**Values of density, density of states near the Fermi level and mean nearest-neighbour distance in crystals of space group P4/mmm**

Here we report calculated density, density of states near the Fermi level and mean nearest-neighbour distance for 10 crystals of space group P4/mmm. All values come from RPBE calculations run in SIESTA.

| crystal | density (g/cm³) | DOS within 0.2 eV of the Fermi level (states/eV per atom) | mean nearest-neighbour distance (Å) |
|---|---|---|---|
| FeNiPt2 | 14.880 | 1.12 | 2.69 |
| TaRu | 14.404 | 1.02 | 2.77 |
| TaRhRu2 | 13.425 | 1.02 | 2.76 |
| NbRu | 9.872 | 1.24 | 2.77 |
| Al2NiRu | 6.766 | 0.36 | 2.57 |
| KNaAu2 | 6.642 | 0.14 | 3.25 |
| BaGa4Ag3 | 6.338 | 0.47 | 2.88 |
| BaGa4Cu3 | 6.199 | 0.46 | 2.71 |
| Ca2ScAuO4 | 5.442 | 0.27 | 2.26 |
| MgAlHC | 2.581 | 0.11 | 2.17 |

Crystals with a higher density mostly show a higher density of states near the Fermi level too, although not every pair need follow this. Compare TaRu and NbRu. TaRu has the higher density, 14.404 g/cm³ against 9.872 g/cm³, yet the density of states near the Fermi level of TaRu, at 1.02 states/eV per atom, is lower than the 1.24 states/eV per atom of NbRu. The tendency also fails for Al2NiRu compared with BaGa4Ag3. The density of Al2NiRu is higher (6.766 g/cm³ against 6.338 g/cm³), and yet its density of states near the Fermi level is lower than that of BaGa4Ag3 (0.36 states/eV per atom against 0.47 states/eV per atom). The 4 crystals that contain ruthenium have a mean density of 11.117 g/cm³, compared with 7.014 g/cm³ for the rest. At the top end of the density values sits FeNiPt2 with 14.880 g/cm³. At the bottom end is MgAlHC with 2.581 g/cm³.